For 6 crystals of space group Pnma, volume per atom, density and density of states near the Fermi level were calculated with the unnamed code at the r2SCAN level, and the results are collected below.

| crystal | volume per atom (Å³) | density (g/cm³) | DOS within 0.2 eV of the Fermi level (states/eV per atom) |
|---|---|---|---|
| TiB | 10.592 | 4.6 | 0.458 |
| InS | 23.414 | 5.2 | 0.190 |
| ZrSi | 17.663 | 5.6 | 0.249 |
| RuSi | 13.427 | 8.0 | 0.647 |
| MoAs | 16.261 | 8.7 | 0.540 |
| ThPd | 24.417 | 11.5 | 0.823 |

For density, the range runs from 4.6 g/cm³ for TiB up to 11.5 g/cm³ for ThPd. As a rule, a higher density goes along with a higher density of states near the Fermi level in this table. The trend does not hold for InS and TiB. Although InS has the higher density (5.2 g/cm³ against 4.6 g/cm³), its density of states near the Fermi level is lower: 0.190 states/eV per atom against 0.458 states/eV per atom.